A table of density, volume per atom and longitudinal speed of sound for crystals of two elements

This table collects calculated values for 16 crystals of two elements. The properties shown are density, volume per atom and longitudinal speed of sound, and every value comes from r2SCAN+SOC calculations in the unnamed plane-wave code.

| crystal | density (g/cm³) | volume per atom (Å³) | longitudinal speed of sound (km/s) |
|---|---|---|---|
| CdTe (wurtzite) | 5.6 | 35.29 | 3.204 |
| SnTe (rock salt) | 6.3 | 32.29 | 3.637 |
| SnSe (rock salt) | 6.0 | 27.18 | 3.989 |
| LaIn3 (Cu3Au type) | 7.4 | 27.05 | 3.598 |
| CdS (wurtzite) | 4.7 | 25.38 | 4.193 |
| SnS (rock salt) | 5.1 | 24.44 | 4.497 |
| Si4Sn (C2/m) | 3.4 | 22.66 | 6.784 |
| Si4Ge (C2/m) | 3.0 | 20.62 | 7.789 |
| Li7Sn2 (Cmmm) | 3.0 | 17.70 | 4.610 |
| Al2Mo (P6/mmm) | 5.5 | 14.96 | 6.968 |
| CuAg (Pmmn) | 9.8 | 14.56 | 4.087 |
| AlRu (CsCl type) | 8.0 | 13.25 | 6.869 |
| TcO3 (ReO3 type) | 4.7 | 13.00 | 9.314 |
| RuSi (CsCl type) | 8.7 | 12.36 | 7.179 |
| HfN (rock salt) | 13.8 | 11.57 | 6.040 |
| NbN (rock salt) | 8.3 | 10.73 | 7.733 |

The crystal with the highest longitudinal speed of sound is TcO3 (9.314 km/s), and the one with the lowest longitudinal speed of sound is CdTe (3.204 km/s). There is a tendency in the table: where the volume per atom is larger, the longitudinal speed of sound is usually lower. It is a tendency, not a strict law, so some crystals may not follow it. Si4Ge does not follow this pattern. Its volume per atom of 20.62 Å³ is larger than the 11.57 Å³ of HfN, yet its longitudinal speed of sound, 7.789 km/s, is higher than that of HfN (6.040 km/s). Consider the series SnS 4.497 km/s, SnSe 3.989 km/s, SnTe 3.637 km/s. Only one element changes here, each time to the next one down the same group, and the longitudinal speed of sound goes down at each step.